Minimum direct gap and ionisation energy of films that contain aluminium

Here we consider 6 films that contain aluminium and report their minimum direct gap and ionisation energy, which were calculated at the LDA level with SIESTA. The crystal structures entering these calculations had been relaxed with PBE in a prior step.

```
crystal            crystal structure   film  minimum direct gap (eV)  ionisation energy (eV)
AlGaInAs3(010)                  Imm2  4.2 Å                    1.400                     5.4
Al5AsP4(100)                     I-4  8.8 Å                    0.819                     5.2
Sc2AlN3(10-10)                 P-3m1  8.1 Å                    0.797                     4.0
GaAlN2(11-20)                    R3m  4.7 Å                    1.349                     5.6
AlGaAsN(11-20)                   R3m  7.1 Å                    0.817                     5.0
Al3GaSb3As(11-20)                R3m  4.3 Å                    1.540                     5.2
```

The minimum direct gap ranges from 0.797 eV for Sc2AlN3(10-10) to 1.540 eV for Al3GaSb3As(11-20). A larger minimum direct gap generally goes along with a higher ionisation energy in this set. Not every pair follows this pattern. Although Al3GaSb3As(11-20) has a larger minimum direct gap than GaAlN2(11-20), 1.540 eV versus 1.349 eV, its ionisation energy of 5.2 eV is lower than that of GaAlN2(11-20), which is 5.6 eV.